# Effective electron mass, formation energy and effective hole mass of crystals of space group Pn-3m

Below are effective electron mass, formation energy and effective hole mass of 9 crystals of space group Pn-3m. All values come from PBEsol calculations in Quantum ESPRESSO 7.5.

| crystal | electron mass (mₑ) | formation energy (eV/atom) | hole mass (mₑ) |
|---|---|---|---|
| NaLi3Te2 | 0.37 | -0.94 | 0.51 |
| Mg3BeC2 | 0.26 | 0.36 | 0.36 |
| Ba2Cl3F | 0.47 | -2.84 | 1.29 |
| Cu2O | 0.96 | -0.38 | 0.32 |
| K3LiO2 | 0.42 | -1.04 | 3.80 |
| Na3LiTe2 | 0.22 | -0.89 | 0.59 |
| Mg3As2 | 0.08 | -0.44 | 0.49 |
| Mg3P2 | 0.31 | -0.47 | 0.61 |
| Cu2S | 0.20 | -0.02 | 0.44 |

The effective hole mass and the formation energy largely run against each other: a larger effective hole mass usually comes with a lower formation energy. Against this tendency, Mg3P2 has a larger effective hole mass than NaLi3Te2 (0.61 mₑ against 0.51 mₑ) and still a higher formation energy (-0.47 eV/atom against -0.94 eV/atom). Separating the 3 crystals that contain magnesium gives a mean formation energy of -0.18 eV/atom for them and -1.02 eV/atom for the rest. Of the crystals listed, Mg3BeC2 has the highest formation energy (0.36 eV/atom) and Ba2Cl3F the lowest formation energy (-2.84 eV/atom).